### Calculated electron affinity, band gap, surface energy and ionisation energy for films that contain hydrogen

We calculated the electron affinity, band gap, surface energy and ionisation energy of 9 films that contain hydrogen with PBE, using GPAW. The results are collected in the table.

```
crystal         crystal structure    film  electron affinity (eV)  band gap (eV)  surface energy (J/m²)  ionisation energy (eV)
RbH(001)                rock salt  12.1 Å                   0.540           2.91                   0.15                    3.45
SrGaSiH(11-20)               P3m1   6.3 Å                   3.789           0.20                   0.81                    3.99
NaH(110)                rock salt   6.8 Å                   1.363           2.88                   0.45                    4.25
Na4H3F(110)                P4/mmm  12.0 Å                   0.852           3.48                   0.21                    4.33
Sr2H3I(11-20)               P-3m1   4.2 Å                   1.509           3.08                   0.35                    4.59
LiCuHBr(11-20)                R3m   7.5 Å                   2.565           2.56                   0.09                    5.13
MgH2(001)                  rutile  15.0 Å                   2.031           3.40                   0.69                    5.43
CaMgH4(100)                P2_1/m  11.5 Å                   3.190           2.62                   0.70                    5.81
InHO2(110)                 Pmn2_1  13.6 Å                   5.171           1.39                   0.84                    6.56
```

- Na4H3F(110) came out with the largest band gap, 3.48 eV, while SrGaSiH(11-20) had the smallest band gap, 0.20 eV.
- In most cases, the crystals with the larger electron affinity showed the smaller band gap.
- MgH2(001) and RbH(001) went against the tendency. The electron affinity was larger for MgH2(001) (2.031 eV) than for RbH(001) (0.540 eV), while the band gap of MgH2(001) (3.40 eV) was larger than that of RbH(001) (2.91 eV).